# Calculated lattice parameter a, formation energy and density of states near the Fermi level of crystals with the rock-salt structure

Using revTPSS as implemented in VASP, the lattice parameter a, formation energy and density of states near the Fermi level were computed for 14 crystals with the rock-salt structure. The table summarizes these values.

\begin{tabular}{lrrr}
\hline
crystal & a (Å) & formation energy (eV/atom) & DOS within 0.2 eV of the Fermi level (states/eV per atom) \\
\hline
BAs & 4.567 & 0.800 & 0.38 \\
SiC & 4.030 & 0.261 & 0.12 \\
AlSb & 5.691 & 0.038 & 0.55 \\
InP & 5.481 & -0.013 & 0.52 \\
CuSe & 5.066 & -0.032 & 0.50 \\
SnSb & 6.094 & -0.055 & 0.44 \\
SnP & 5.536 & -0.085 & 0.32 \\
SnAs & 5.726 & -0.139 & 0.32 \\
CdSe & 5.677 & -0.493 & 0.27 \\
NbN & 4.443 & -0.908 & 0.50 \\
PaN & 4.928 & -1.728 & 0.59 \\
TiN & 4.239 & -1.828 & 0.41 \\
HfN & 4.511 & -1.864 & 0.30 \\
ZrN & 4.583 & -1.870 & 0.33 \\
\hline
\end{tabular}

The values of density of states near the Fermi level span the interval between SiC, at 0.12 states/eV per atom, and PaN, at 0.59 states/eV per atom. Sorting the crystals by density of states near the Fermi level reveals no consistent pattern in their lattice parameter a.